Crystals that contain calcium: calculated shear modulus, bulk modulus, longitudinal speed of sound and mean nearest-neighbour distance

We used the unnamed code with PBEsol to calculate the shear modulus, bulk modulus, longitudinal speed of sound and mean nearest-neighbour distance of 11 crystals that contain calcium, and the table summarizes what came out.

```
crystal             shear modulus (GPa)  bulk modulus (GPa)  longitudinal speed of sound (km/s)  mean nearest-neighbour distance (Å)
CaMg3Se4 (Cm)                         7               39.13                               3.926                                2.590
CaMgGaAgSe4 (I-4)                     9               47.91                               3.739                                2.514
CaMg2ZnCd2Se6 (Cm)                   11               47.38                               3.811                                2.556
Ca6Ge2SO (C2/m)                      24               50.22                               5.195                                2.523
CaSiF6 (Fm-3m)                       28               67.12                               6.489                                1.765
Ca2AsH (P4/mmm)                      33               46.42                               5.457                                2.522
SrCaMg2O8 (P-1)                      38              108.08                               6.568                                1.720
CaPbO3 (R-3)                         46              112.77                               5.050                                2.185
Ca3BPO3 (P6_3/mmc)                   47               70.11                               6.983                                1.946
CaCo2O6 (P-31m)                      53              119.75                               6.710                                1.877
Ba2CaTi3O9 (Cmmm)                   104              182.86                               7.647                                2.114
```

Across the table, the mean nearest-neighbour distance ranges from 1.720 Å for SrCaMg2O8 to 2.590 Å for CaMg3Se4. On the whole, crystals with a larger mean nearest-neighbour distance tend to have a lower bulk modulus, although the trend is not without exceptions. CaPbO3 and CaSiF6 run against this tendency. Although the mean nearest-neighbour distance of CaPbO3 is larger, 2.185 Å as against 1.765 Å, its bulk modulus (112.77 GPa) is higher than that of CaSiF6 (67.12 GPa).